Results for crystals of two elements: density of states near the Fermi level and Fermi velocity

We calculate density of states near the Fermi level and Fermi velocity for 10 crystals of two elements with SCAN, running VASP 6.6.1, and list the results below. We take structures that were relaxed beforehand with PBEsol, not with the method of these calculations. The column of mean atomic mass comes from the chemical formula alone.

```
crystal,DOS within 0.2 eV of the Fermi level (states/eV per atom),mean atomic mass (u),mean Fermi velocity (×10⁵ m/s)
FePd (WC type),0.959,81.13,3.350
MoAs (I4_1md),0.629,85.44,3.811
WAs2 (I4/mmm),0.563,111.23,5.726
PtSn (NiAs type),0.336,156.90,10.429
Hf2Au (I4/mmm),0.332,184.65,5.305
CaGe2 (R-3m),0.152,61.78,4.500
CdCo (WC type),0.689,85.67,4.278
IrRu (P-3m1),0.785,146.64,5.674
FeCu (WC type),0.610,59.70,4.618
InHg2 (I4/mmm),0.336,172.00,13.176
```

The Fermi velocity is highest for InHg2 (13.176 ×10⁵ m/s) and lowest for FePd (3.350 ×10⁵ m/s). We see a general tendency for a higher Fermi velocity to go with a higher mean atomic mass. Compare FeCu with MoAs: the Fermi velocity of FeCu is higher (4.618 ×10⁵ m/s against 3.811 ×10⁵ m/s), and still its mean atomic mass is lower, at 59.70 u against 85.44 u. Likewise, the comparison of WAs2 with Hf2Au runs against the tendency. WAs2 has the higher Fermi velocity, 5.726 ×10⁵ m/s compared with 5.305 ×10⁵ m/s, but its mean atomic mass of 111.23 u is lower than the 184.65 u we compute for Hf2Au.